**Current results on volume per atom and density for crystals of space group I-42m**

In this round I calculated volume per atom and density for 18 crystals of space group I-42m using UPET 0.3.1 with PET-OMAD-S, and I list the values here. I list the mean atomic mass for reference. It comes from the chemical formula, not from the calculations.

| crystal | volume per atom (Å³) | density (g/cm³) | mean atomic mass (u) |
|---|---|---|---|
| SrCaTi2O6 | 11.39 | 4.7 | 32 |
| LiLaTi2O6 | 11.20 | 5.0 | 34 |
| LaYAl2O6 | 10.54 | 6.0 | 38 |
| Li2ZnSnS4 | 20.73 | 3.3 | 41 |
| BaLi2GeS4 | 21.92 | 3.3 | 44 |
| Al2CuAgS4 | 19.29 | 3.8 | 44 |
| ZrHf2TiO8 | 10.76 | 8.0 | 52 |
| ScZn2CuSe4 | 23.01 | 5.0 | 69 |
| Li2HgSiSe4 | 23.51 | 4.9 | 70 |
| ZnAu2SiS4 | 20.04 | 6.4 | 77 |
| CdCu2GeSe4 | 22.60 | 5.8 | 79 |
| SiGe5Sn2 | 25.12 | 5.2 | 79 |
| GaIn3Se4 | 25.52 | 5.9 | 91 |
| In4SbAs2P | 28.92 | 5.5 | 95 |
| NaNbAg2Te4 | 33.41 | 5.2 | 105 |
| Ga4Sn3Pb | 23.26 | 7.5 | 105 |
| ZnTl2GeSe4 | 25.19 | 7.1 | 108 |
| CdCu2SnTe4 | 29.58 | 6.1 | 109 |

NaNbAg2Te4 comes out with the largest volume per atom in the table, 33.41 Å³, while the smallest volume per atom, 10.54 Å³, belongs to LaYAl2O6. Broadly, a crystal with a higher mean atomic mass also has a larger volume per atom in these results.

The trend does not hold for ZrHf2TiO8 and Li2ZnSnS4. Although the mean atomic mass of ZrHf2TiO8 is higher (52 u compared with 41 u), its volume per atom of 10.76 Å³ is smaller than the 20.73 Å³ of Li2ZnSnS4. The 4 crystals that contain oxygen have a mean volume per atom of 10.97 Å³, while the others average 24.44 Å³.